Comparing density, mean nearest-neighbour distance, formation energy and band gap in crystals that contain calcium

Each row of the table is one of 9 crystals that contain calcium, and the columns give the density, mean nearest-neighbour distance, formation energy and band gap. These numbers were not measured but calculated, with PBEsol in VASP 6.6.1.

<table>
<tr><th>crystal</th><th>density (g/cm³)</th><th>mean nearest-neighbour distance (Å)</th><th>formation energy (eV/atom)</th><th>band gap (eV)</th></tr>
<tr><td>CaZrTiPbO6 (Pm)</td><td>6.014</td><td>2.01</td><td>-2.8719</td><td>2.83</td></tr>
<tr><td>CaLi4Ta4PbO14 (Cmmm)</td><td>7.192</td><td>2.03</td><td>-2.6843</td><td>2.09</td></tr>
<tr><td>SrCaZrMoO6 (Pmmm)</td><td>5.231</td><td>2.16</td><td>-2.8573</td><td>0.00</td></tr>
<tr><td>Ca3Nb4Pb3S16 (C2/m)</td><td>4.027</td><td>2.38</td><td>-0.9500</td><td>1.34</td></tr>
<tr><td>Ca3SiO (Imma)</td><td>2.685</td><td>2.49</td><td>-1.5496</td><td>0.00</td></tr>
<tr><td>CaHfCu10 (P6/mmm)</td><td>8.537</td><td>2.51</td><td>-0.0477</td><td>0.00</td></tr>
<tr><td>CaCuPt4 (Cmmm)</td><td>14.304</td><td>2.66</td><td>-0.4532</td><td>0.00</td></tr>
<tr><td>SrCa2As2 (P-3m1)</td><td>3.545</td><td>2.97</td><td>-1.1687</td><td>1.43</td></tr>
<tr><td>Ba2Ca2BiSbS (I4mm)</td><td>4.911</td><td>2.99</td><td>-1.3766</td><td>0.44</td></tr>
</table>

In this table, a higher formation energy mostly comes with a larger mean nearest-neighbour distance. We should read this as a tendency, since not every pair of crystals follows it. We can see an exception when we compare CaHfCu10 with Ba2Ca2BiSbS. CaHfCu10 has the higher formation energy (-0.0477 eV/atom against -1.3766 eV/atom), and yet its mean nearest-neighbour distance of 2.51 Å is smaller than the 2.99 Å of Ba2Ca2BiSbS. Among these crystals, the mean nearest-neighbour distance is largest for Ba2Ca2BiSbS, where it reaches 2.99 Å. It is smallest for CaZrTiPbO6, at 2.01 Å. Calculations of this kind do not tell us whether all of these crystals can actually be made. Some of them exist only on paper.